Elastic constant C12 and elastic constant C13 for a set of crystals of two elements

This table covers 8 crystals of two elements. The columns give elastic constant C12 and elastic constant C13, calculated with MACE-MPA-0 using MACE.

| crystal | structure | C12 (GPa) | C13 (GPa) |
|---|---|---|---|
| WN | WC type | 429 | 266.13 |
| MoP | WC type | 139 | 155.14 |
| NbPt3 | P6_3/mmc | 208 | 174.53 |
| Si3C | P3m1 | 40 | 82.97 |
| Co4Pd | I4/mmm | 82 | 162.18 |
| Co5Pd3 | P-6m2 | 148 | 100.67 |
| CdTe | wurtzite | 29 | 20.29 |
| AuSn3 | I4/mmm | 83 | 59.24 |

On the whole, the elastic constant C12 follows the elastic constant C13 upward. One exception involves Co4Pd and Co5Pd3. Of the two, Co4Pd has the higher elastic constant C13, 162.18 GPa to 100.67 GPa. Its elastic constant C12, at 82 GPa, is lower than the 148 GPa of Co5Pd3. Of all entries, WN has the highest elastic constant C12 (429 GPa). CdTe has the lowest (29 GPa).